The table lists the calculated lattice parameter a, density and Fermi velocity of 9 crystals of the CdI2 type, obtained with r2SCAN+rVV10 in VASP. Mean atomic masses are taken from the formulas, not from the calculations.

```
crystal	a (Å)	density (g/cm³)	mean atomic mass (u)	mean Fermi velocity (×10⁵ m/s)
PdS2	3.557	5.4	57	3.75
MoS2	3.221	5.0	53	3.93
CuRu2	2.662	11.2	89	4.18
CrSe2	3.522	5.7	70	4.73
PdSe2	3.753	7.3	88	5.36
TaS2	3.370	7.0	82	5.44
IrTe2	3.946	10.1	149	5.88
RhTe2	3.922	8.2	119	6.40
WMo2	4.457	13.3	125	8.09
```

A higher mean atomic mass mostly goes with a higher Fermi velocity. CuRu2 runs against this tendency: its mean atomic mass is higher than that of TaS2 (89 u vs. 82 u), but its Fermi velocity is lower (4.18 ×10⁵ m/s vs. 5.44 ×10⁵ m/s). Of all entries, WMo2 has the highest Fermi velocity and PdS2 the lowest Fermi velocity, with 8.09 ×10⁵ m/s and 3.75 ×10⁵ m/s. For the 3 crystals that contain sulfur, the mean Fermi velocity is 4.37 ×10⁵ m/s, compared with 5.77 ×10⁵ m/s for the rest.